The table lists the net spin moments per atom of 17 crystals that contain copper, calculated with PBEsol in Quantum ESPRESSO 7.5. The calculations used crystal structures that had been relaxed beforehand with PBE. The mean atomic mass is taken from the formula, so it is not an output of the calculations.

| crystal | structure | net moment per atom (μB) | mean atomic mass (u) |
|---|---|---|---|
| Mn6CuPt5 | Pmmm | 2.128 | 114 |
| Co5CuAg6 | P3m1 | 0.749 | 84 |
| MnCoCu3Pd3 | Pmm2 | 0.866 | 78 |
| CoNi2Cu4Ir | Pm | 0.381 | 78 |
| CoCu3 | Cu3Au type | 0.334 | 62 |
| NiCu | P3m1 | 0.172 | 61 |
| CoNi2Cu | Cmmm | 0.722 | 60 |
| Fe2CuPdN | P4/mmm | 1.107 | 59 |
| TiCoCu2 | Pmmm | 0.112 | 58 |
| TiCu | CsCl type | 0.000 | 56 |
| CdCuSn2O6 | R3 | 0.100 | 51 |
| CdCu5O6 | P3m1 | 0.195 | 44 |
| CoCuO2 | P4/mmm | 0.000 | 39 |
| AlGa2InCu2O8 | Pm | 0.124 | 38 |
| Cu3O4 | Fd-3m | 0.302 | 36 |
| ZnCu2SiO4 | P-3m1 | 0.001 | 36 |
| Be3CuO4 | Amm2 | 0.122 | 19 |

As a tendency, the mean atomic mass increases with the net spin moment per atom, so crystals with a larger net spin moment per atom mostly show a higher mean atomic mass. The tendency does not hold for Cu3O4 and TiCu. Although the net spin moment per atom of Cu3O4 is larger (0.302 μB against 0.000 μB), its mean atomic mass is lower (36 u against 56 u).